**Crystals of space group P6_3/mmc: elastic constant C11, density and elastic constant C13**

Below are the elastic constant C11, density and elastic constant C13 of 12 crystals of space group P6_3/mmc. All values come from SevenNet-0 calculations run in SevenNet.

| crystal | C11 (GPa) | density (g/cm³) | C13 (GPa) |
|---|---|---|---|
| Mn2Mo | 291.34 | 9.2 | 201 |
| Ti2GaCo3 | 270.39 | 7.3 | 143 |
| Ti2Mo2SiC3 | 262.73 | 6.2 | 191 |
| V2Mo | 242.00 | 7.7 | 207 |
| KLaO2 | 139.55 | 3.9 | 47 |
| Zn3Al | 112.99 | 5.9 | 53 |
| InTlS2 | 65.59 | 6.4 | 28 |
| BaZrTe3 | 54.95 | 5.9 | 27 |
| AlInTe3 | 46.47 | 5.4 | 30 |
| BaTiTe3 | 40.35 | 5.9 | 23 |
| Na2Se | 38.23 | 2.9 | 14 |
| Na2Te | 25.44 | 3.4 | 10 |

The density and the elastic constant C11 mostly move together here. A crystal with a higher density usually also has a higher elastic constant C11. One exception is BaZrTe3 compared with KLaO2: BaZrTe3 has the higher density of the two (5.9 g/cm³ against 3.9 g/cm³), yet its elastic constant C11 is lower (54.95 GPa against 139.55 GPa).

Among the 3 crystals that contain molybdenum, the mean density comes to 7.7 g/cm³. The other crystals reach a mean of 5.2 g/cm³. Of all the crystals listed, Mn2Mo has the highest density at 9.2 g/cm³, while Na2Se has the lowest at 2.9 g/cm³.